The table below lists the distance to the site's neighbours and change in volume per atom of 10 arsenic-doped crystals that contain sulfur, all calculated with r2SCAN+D3(BJ) in the unnamed plane-wave code.

<table>
<tr><th>crystal</th><th>crystal structure</th><th>defect</th><th>mean distance to neighbours (Å)</th><th>change in volume (%)</th></tr>
<tr><td>Bi2Sb2Te5S</td><td>Pm</td><td>As-doped, cell of 40 atoms</td><td>2.791</td><td>−1.2</td></tr>
<tr><td>SnSeS</td><td>P3m1</td><td>As-doped, cell of 27 atoms</td><td>2.694</td><td>−1.8</td></tr>
<tr><td>PtSnSeS3</td><td>P3m1</td><td>As-doped, −0.8% biaxial strain in the (0001) plane, cell of 24 atoms</td><td>2.693</td><td>0.7</td></tr>
<tr><td>Sb2S3</td><td>C2/m</td><td>As-doped, cell of 30 atoms</td><td>2.675</td><td>−2.6</td></tr>
<tr><td>Ta2Se3S</td><td>P3m1</td><td>As-doped, cell of 24 atoms</td><td>2.581</td><td>−0.8</td></tr>
<tr><td>Ti3SeS5</td><td>P3m1</td><td>As-doped, cell of 36 atoms</td><td>2.571</td><td>−0.5</td></tr>
<tr><td>ZrTiSe2S2</td><td>P3m1</td><td>As-doped, cell of 24 atoms</td><td>2.539</td><td>−0.6</td></tr>
<tr><td>WMoSe2S2</td><td>P3m1</td><td>As-doped, cell of 48 atoms</td><td>2.536</td><td>−0.4</td></tr>
<tr><td>NbW2MoS8</td><td>Pmm2</td><td>As-doped, cell of 48 atoms</td><td>2.535</td><td>0.2</td></tr>
<tr><td>CdCu2SiS4</td><td>Pmn2_1</td><td>As-doped, cell of 32 atoms</td><td>2.386</td><td>1.1</td></tr>
</table>

The distance to the site's neighbours tends to run against the change in volume per atom. Crystals whose change in volume per atom is larger mostly show a smaller distance to the site's neighbours, though not in every case. One departure from the rule is found in As-doped PtSnSeS3, whose change in volume per atom of 0.7 % is larger than the −0.6 % of As-doped ZrTiSe2S2, while its distance to the site's neighbours of 2.693 Å is larger than the 2.539 Å of As-doped ZrTiSe2S2. Of all the crystals in the table, As-doped Bi2Sb2Te5S has the largest distance to the site's neighbours, 2.791 Å, and As-doped CdCu2SiS4 the smallest, 2.386 Å.